Surface energy and minimum direct gap of films with (11-20) faces from calculation

We calculate the surface energy and minimum direct gap of 11 films with (11-20) faces with AM05, using SIESTA, and collect the results in the table below.

| crystal | crystal structure | film | surface energy (J/m²) | minimum direct gap (eV) |
|---|---|---|---|---|
| Hg2TeS(11-20) | R3m | 8.8 Å | 0.160 | 0.987 |
| Cd2SeS(11-20) | P3m1 | 8.4 Å | 0.286 | 1.907 |
| ZnCd2SeS2(11-20) | P3m1 | 4.1 Å | 0.340 | 2.497 |
| GaIn2Sb3(11-20) | P3m1 | 4.5 Å | 0.345 | 1.424 |
| MgZnSe2(11-20) | P3m1 | 8.2 Å | 0.359 | 2.557 |
| ZnHgS2(11-20) | R3m | 5.9 Å | 0.375 | 1.885 |
| Zn3Cd2S5(11-20) | R3m | 7.8 Å | 0.379 | 2.436 |
| NaBiSeS(11-20) | R3m | 6.1 Å | 0.636 | 0.699 |
| LiTaO3(11-20) | R-3 | 5.3 Å | 0.667 | 4.069 |
| AlP(11-20) | wurtzite | 9.6 Å | 0.861 | 1.835 |
| TiHgN2(11-20) | P3m1 | 3.4 Å | 1.162 | 1.631 |

The surface energy and the minimum direct gap show no clear relation in this table. The mean surface energy is 0.363 J/m² for the 6 crystals that contain sulfur and 0.679 J/m² for the rest.